**Computed effective electron mass, volume per atom, minimum direct gap and formation energy of selected crystals of two elements**

I calculated the effective electron mass, volume per atom, minimum direct gap and formation energy for 6 crystals of two elements with PBEsol, using the unnamed plane-wave code, and list the results below.

```
crystal  structure  electron mass (mₑ)  volume per atom (Å³)  minimum direct gap (eV)  formation energy (eV/atom)
OsP2          Pnnm                0.75                 14.55                    1.117                     −0.6027
SiO2        P3_221                0.50                 12.83                    6.013                     −2.8521
CsCl     CsCl type                0.45                 33.67                    5.227                     −2.0141
Mg3P2         Ia-3                0.32                 21.53                    1.472                     −0.6593
Be3P2         Ia-3                0.29                 13.00                    0.713                     −0.2457
Na3P     ReO3 type                0.17                 40.73                    0.513                     −0.1955
```

Na3P has the highest formation energy in the table, at −0.1955 eV/atom, and SiO2 the lowest, at −2.8521 eV/atom. Sorted by minimum direct gap, the crystals stand in exactly the reverse order to that by formation energy.